## Band gaps of crystals that contain potassium

With WC in FLEUR, the band gaps were calculated for 13 crystals that contain potassium. The table collects the results. All structures were first relaxed with PBE, and these relaxed structures were used here. Mean atomic masses are derived from the formulas and do not come from the calculations.

```
crystal,band gap (eV),mean atomic mass (u)
K2PbPBr (Cmmm),0.000,79.3
KNaPbN2 (P-4m2),0.000,59.5
KNaPbPN (Pmm2),0.000,62.9
CsKNa2Au4 (Pmmm),0.000,125.7
CsKFe4As4 (Cmmm),0.000,69.5
K4AsI (I4/mmm),0.000,59.7
KIn2AgSe4 (I-4),0.461,86.6
K2SnTe3 (Cmce),0.923,96.6
KNaNbSbO6 (F-43m),2.236,37.3
K2BrCl (P4/mmm),3.929,48.4
CsK3Cl4 (Pm-3m),4.609,49.0
KCaCl3 (cubic perovskite),4.747,37.1
KCl (rock salt),5.002,37.3
```

Averaged over the 4 crystals that contain chlorine, the band gap is 4.572 eV, against 0.402 eV for the rest. As a tendency, mean atomic mass drops as band gap grows. Entries with a larger band gap generally show a lower mean atomic mass. Against this tendency, K2SnTe3 has a larger band gap than KNaPbN2 (0.923 eV against 0.000 eV) but a higher mean atomic mass (96.6 u against 59.5 u). KIn2AgSe4 and K4AsI form a further exception. The band gap of KIn2AgSe4, 0.461 eV, is larger than the 0.000 eV of K4AsI, whereas the mean atomic mass of KIn2AgSe4, 86.6 u, is higher than the 59.7 u of K4AsI.